Listed are 13 nitrogen vacancies with their outward shift of the neighbours, defect formation energy and maximum shift of a host atom, each calculated with PET-OMat-S in UPET.

```
crystal     crystal structure                                                                defect  mean outward shift of neighbours (Å)  defect formation energy (eV)  max. shift of a host atom (Å)
HfTi2N3                 P-3m1                            N vacancy (next to 6 Ti), cell of 23 atoms                                  0.09                          2.84                          0.087
Zr3Ge3N8                   R3                   N vacancy (next to 1 Ge and 2 Zr), cell of 27 atoms                                 -0.15                          2.08                          0.297
HfTi2CN2                 Imm2                             N vacancy (site 1 of 2), cell of 29 atoms                                  0.07                          2.77                          0.088
Si2Ge3SnN8                R3m                   N vacancy (next to 3 Ge and 1 Sn), cell of 27 atoms                                 -0.05                          0.94                          0.337
Al5InN6                  P3m1                             N vacancy (site 6 of 6), cell of 47 atoms                                  0.02                          0.38                          0.468
Al3B5N8                    Cm                             N vacancy (site 7 of 8), cell of 31 atoms                                  0.09                          5.33                          0.163
ScN                    I4/mmm  N vacancy, +1.6% biaxial strain in the (001) plane, cell of 31 atoms                                  0.08                          3.44                          0.084
ZrTiNbN3                 Imm2                             N vacancy (site 1 of 3), cell of 29 atoms                                  0.05                          2.51                          0.093
ScAlN2                   P3m1                   N vacancy (next to 3 Al and 1 Sc), cell of 35 atoms                                  0.07                          3.79                          0.111
GaAlN2                  P-4m2                            N vacancy (next to 4 Ga), cell of 31 atoms                                 -0.05                          2.64                          0.051
Si3Ge3N8                   R3                   N vacancy (next to 2 Ge and 1 Si), cell of 27 atoms                                 -0.06                          2.83                          0.169
Sn3N4                  P6_3/m                             N vacancy (site 1 of 2), cell of 27 atoms                                 -0.12                          1.25                          0.232
Al2GaInN4                  Pm                   N vacancy (next to 3 Al and 1 Ga), cell of 31 atoms                                  0.04                          4.11                          0.119
```

On the whole, the outward shift of the neighbours rises with the defect formation energy, though not in every case. The tendency does not hold for the N vacancy in Zr3Ge3N8 and the N vacancy in Al5InN6: the defect formation energy of the N vacancy in Zr3Ge3N8 is higher (2.08 eV against 0.38 eV), but its outward shift of the neighbours, -0.15 Å, is smaller than that of the N vacancy in Al5InN6, 0.02 Å. Each defect is neutral, and its energy refers to exchange of atoms with the pure elements.